## Computed band gap, degree of spin polarisation near the Fermi level and density: crystals of space group R3 that contain oxygen

The band gap, degree of spin polarisation near the Fermi level and density shown here for 10 crystals of space group R3 that contain oxygen are calculated values. VASP 6.6.1 was used, with PBEsol as the method.

```
crystal     band gap (eV)  degree of spin polarisation (%)  density (g/cm³)
TiFe3O6               0.0                             88.6              5.4
Ti2MnCrO6             0.0                             95.3              4.9
NaFeBi2O6             0.0                             69.0              7.3
CdCuSiGeO6            0.0                             99.4              6.1
Al2RuBiO6             0.0                             92.6              7.3
NiCuSn2O6             0.0                             97.9              6.8
Fe3SO6                0.0                             82.2              4.2
Cu2SiGeO6             0.0                             99.8              5.8
Fe3SeO6               0.0                             18.8              5.4
LaSc2TiO6             0.0                             98.5              5.0
```

When the degree of spin polarisation near the Fermi level and the density are compared across the table, no consistent relation is found. Averaged over the 3 crystals that contain titanium, the density is 5.1 g/cm³. For the remaining crystals, the average is 6.1 g/cm³.